# Table of gap between filled and empty levels and substitution energy across point defects in crystals that contain sulfur

This memo covers 6 point defects in crystals that contain sulfur. Their gap between filled and empty levels and substitution energy come from optPBE-vdW calculations run in VASP and are given in the table that follows.

```
crystal     crystal structure                      defect  gap between filled and empty levels (eV)  substitution energy (eV)
CuIrGeS4                 Imma  Si-doped, cell of 28 atoms                                     0.662                      −0.7
SiS2                CdI2 type  Fe-doped, cell of 27 atoms                                     0.000                       0.5
MgCu2SiS4              Pmn2_1  Sb-doped, cell of 32 atoms                                     0.018                       2.4
GeS2                 P4_2/nmc  Te-doped, cell of 24 atoms                                     0.193                       0.9
Sn2Sb2Te4S              P-3m1  Br-doped, cell of 36 atoms                                     0.000                      −0.5
Hf2PtS6                 P-3m1   I-doped, cell of 36 atoms                                     0.000                       1.0
```

Comparing the substitution energy column with the gap between filled and empty levels column, we find no clear pattern between the two.